Data memo: heat capacity at 300 K, maximum zone-centre phonon frequency without LO shift and mean nearest-neighbour distance of crystals that contain silver

Scope: 9 crystals that contain silver. Quantities: heat capacity at 300 K, maximum zone-centre phonon frequency without LO shift and mean nearest-neighbour distance. Method: PBEsol, run in VASP.

\begin{tabular}{lrrrr}
\hline
crystal & structure & isobaric heat capacity at 300 K (J/(K·mol of atoms)) & max. phonon at Γ, no LO shift (cm⁻¹) & mean nearest-neighbour distance (Å) \\
\hline
LuAg2 & I4/mmm & 25.3 & 142.20 & 2.95 \\
TlAgSe & Pnma & 25.8 & 161.32 & 2.81 \\
AgPt3 & Cu3Au type & 25.2 & 205.51 & 2.78 \\
NaAgCl2 & P4/mmm & 25.8 & 214.33 & 2.74 \\
MgCdAg2 & Heusler & 25.3 & 215.92 & 2.85 \\
TaCo2Ag & P4/mmm & 24.1 & 264.21 & 2.59 \\
Al3Ag & Cmmm & 24.5 & 328.10 & 2.83 \\
Al2CuAg & P2/m & 24.4 & 341.90 & 2.67 \\
Li2AgGe & F-43m & 23.3 & 376.66 & 2.68 \\
\hline
\end{tabular}

The heat capacity at 300 K and the maximum zone-centre phonon frequency without LO shift tend to move in opposite directions. Where the heat capacity at 300 K is higher, the maximum zone-centre phonon frequency without LO shift is mostly lower. Compare NaAgCl2 and LuAg2. The heat capacity at 300 K is 25.8 J/(K·mol of atoms) for NaAgCl2 and 25.3 J/(K·mol of atoms) for LuAg2, and the maximum zone-centre phonon frequency without LO shift is 214.33 cm⁻¹ for NaAgCl2 and 142.20 cm⁻¹ for LuAg2. The crystal with the higher heat capacity at 300 K thus has the higher maximum zone-centre phonon frequency without LO shift, against the tendency.